We calculated the band gaps of 11 crystals that contain zirconium with HLE17. The runs were done in VASP. The table shows the results. Relaxation of the structures was done earlier, with r2SCAN. The mean atomic mass comes from the formula, not from the calculations.

```
crystal            mean atomic mass (u)  band gap (eV)
ZrSi4C5 (P3m1)                    26.36          1.206
ZrTiO4 (Pmc2_1)                   33.85          2.677
Zr2SiGeO8 (I-4m2)                 34.26          4.899
Zr2CN4 (P-3m1)                    35.78          2.272
ZrO2 (C2/m)                       41.07          4.582
ZrZnN2 (P3m1)                     46.15          2.420
Ba2ZrTiO6 (Fm-3m)                 50.97          2.512
ZrNb5N6 (P-6m2)                   53.32          0.000
Ba2ZrGeO6 (Fm-3m)                 53.45          3.918
Ba2ZrSnO6 (Fm-3m)                 58.06          4.203
Ba2ZrHfO6 (Fm-3m)                 64.04          3.771
```

No clear tendency connects the band gap with the mean atomic mass in these crystals.